Using the unnamed code with r2SCAN, we calculated the density, formation energy and volume per atom of 15 crystals that contain titanium, and the results are collected in the table. Mean atomic mass is not a calculated result but follows from the chemical formula.

```
crystal              density (g/cm³)  formation energy (eV/atom)  mean atomic mass (u)  volume per atom (Å³)
TiAlW2 (P4/mmm)                11.70                      0.0406                110.63                15.704
TiAgRhRu (F-43m)               10.01                     -0.0947                 89.93                14.920
Ti3AlRu8 (R3m)                  9.02                     -0.1237                 81.60                15.030
Ti3Cu2W (P4/mmm)                8.44                     -0.0398                 75.76                14.901
Ti3Co4Pt (R-3m)                 9.46                     -0.3647                 71.80                12.601
HfTi2TaNb2N6 (Pmm2)             9.54                     -1.5075                 60.42                10.515
Ba3HfTi2O9 (Cmm2)               6.79                     -3.4895                 55.35                13.539
Ti3WSi8 (Cm)                    5.44                     -0.3814                 46.01                14.044
ZrTiNbN3 (P3m1)                 7.05                     -1.6482                 45.67                10.751
ScHfTiCuO6 (R3)                 6.26                     -3.0657                 43.09                11.430
ZrTiO2 (P321)                   6.10                     -2.8217                 42.77                11.651
TiNbN2 (C2/m)                   6.92                     -1.5396                 42.20                10.125
Ti7NbC4 (R3m)                   4.90                     -0.7647                 39.67                13.456
TiNbRu2O8 (Cmmm)                5.98                     -2.1302                 39.24                10.900
TiCoO3 (R-3)                    5.04                     -2.4750                 30.96                10.190
```

As a rule, though not always, the entries with a larger volume per atom also show a higher mean atomic mass. Consider Ti7NbC4 and HfTi2TaNb2N6. Although the volume per atom of Ti7NbC4 is larger (13.456 Å³ against 10.515 Å³), its mean atomic mass is lower: 39.67 u against 60.42 u.

Ti3WSi8 is another exception: its volume per atom is larger than that of Ti3Co4Pt (14.044 Å³ vs. 12.601 Å³), yet its mean atomic mass is lower (46.01 u vs. 71.80 u). Averaged over the 3 crystals that contain tungsten, the volume per atom is 14.883 Å³. For the rest, it is 12.092 Å³. At 15.704 Å³, the volume per atom of TiAlW2 is the largest listed. TiNbN2 sits at the other end with 10.125 Å³.